This table holds 14 crystals of space group P2/c. Its columns give the lattice parameter c and Poisson's ratio. All values came from PBEsol calculations in the unnamed plane-wave code.

```json
[
  {"crystal": "NbGaO4", "c (Å)": 4.95, "Poisson's ratio": 0.330},
  {"crystal": "TaGaO4", "c (Å)": 4.97, "Poisson's ratio": 0.316},
  {"crystal": "AlGaCu2O4", "c (Å)": 5.04, "Poisson's ratio": 0.318},
  {"crystal": "ScNbO4", "c (Å)": 5.07, "Poisson's ratio": 0.334},
  {"crystal": "ScTaO4", "c (Å)": 5.09, "Poisson's ratio": 0.322},
  {"crystal": "TaInO4", "c (Å)": 5.16, "Poisson's ratio": 0.326},
  {"crystal": "NbTlO4", "c (Å)": 5.21, "Poisson's ratio": 0.353},
  {"crystal": "LuNbO4", "c (Å)": 5.22, "Poisson's ratio": 0.319},
  {"crystal": "YNbO4", "c (Å)": 5.28, "Poisson's ratio": 0.311},
  {"crystal": "NbBiO4", "c (Å)": 5.36, "Poisson's ratio": 0.320},
  {"crystal": "LaTaO4", "c (Å)": 5.46, "Poisson's ratio": 0.314},
  {"crystal": "LaNbO4", "c (Å)": 5.46, "Poisson's ratio": 0.324},
  {"crystal": "MgWS4", "c (Å)": 5.95, "Poisson's ratio": 0.378},
  {"crystal": "MgWSe4", "c (Å)": 6.26, "Poisson's ratio": 0.355}
]
```

We looked for a link between Poisson's ratio and lattice parameter c. The table showed none that was clear. Of all the crystals, MgWS4 reached the highest Poisson's ratio: 0.378. YNbO4 had the lowest Poisson's ratio: 0.311. Down one group, the Poisson's ratio showed no steady trend: ScNbO4 0.334, YNbO4 0.311, LaNbO4 0.324. By Poisson's ratio, NbTlO4 and MgWSe4 were almost twins, with 0.353 and 0.355. By lattice parameter c they were not, with 5.21 Å and 6.26 Å.